The values in the table were obtained from vdW-DF-cx calculations in SIESTA and cover the mean nearest-neighbour distance and density of states near the Fermi level of 13 crystals of three elements. The column for mean atomic mass was filled in from the formulas, not from the calculations.

| crystal | mean nearest-neighbour distance (Å) | mean atomic mass (u) | DOS within 0.2 eV of the Fermi level (states/eV per atom) |
|---|---|---|---|
| WMoO5 (I4mm) | 1.868 | 51 | 0.400 |
| ReWO6 (P4/mmm) | 1.879 | 58 | 0.157 |
| AlIn2P3 (P-3m1) | 2.658 | 58 | 0.502 |
| VWS4 (Cm) | 2.367 | 61 | 0.508 |
| Rb2WCl6 (Fm-3m) | 2.619 | 63 | 1.185 |
| Li2CuBi (Heusler) | 2.790 | 72 | 0.333 |
| Zn3In2Ni3 (Pmm2) | 2.547 | 75 | 0.511 |
| SiSn3C (R3m) | 2.347 | 79 | 0.230 |
| Ni5AgSn2 (Amm2) | 2.567 | 80 | 0.660 |
| NbSbBr (P3m1) | 2.757 | 98 | 0.693 |
| LiIn2Ir (Heusler) | 2.819 | 107 | 0.376 |
| ZnCdTe2 (R-3m) | 2.918 | 108 | 0.440 |
| WSnTe4 (P-6m2) | 2.947 | 135 | 0.425 |

The mean nearest-neighbour distance and the mean atomic mass mostly rose together: crystals with a larger mean nearest-neighbour distance generally showed a higher mean atomic mass. AlIn2P3 did not follow this tendency. Its mean nearest-neighbour distance was larger than that of SiSn3C (2.658 Å against 2.347 Å), yet its mean atomic mass was lower, at 58 u against 79 u. Although their mean nearest-neighbour distance was almost equal, at 2.790 Å for Li2CuBi and 2.819 Å for LiIn2Ir, the mean atomic mass differed clearly, with 72 u for Li2CuBi and 107 u for LiIn2Ir.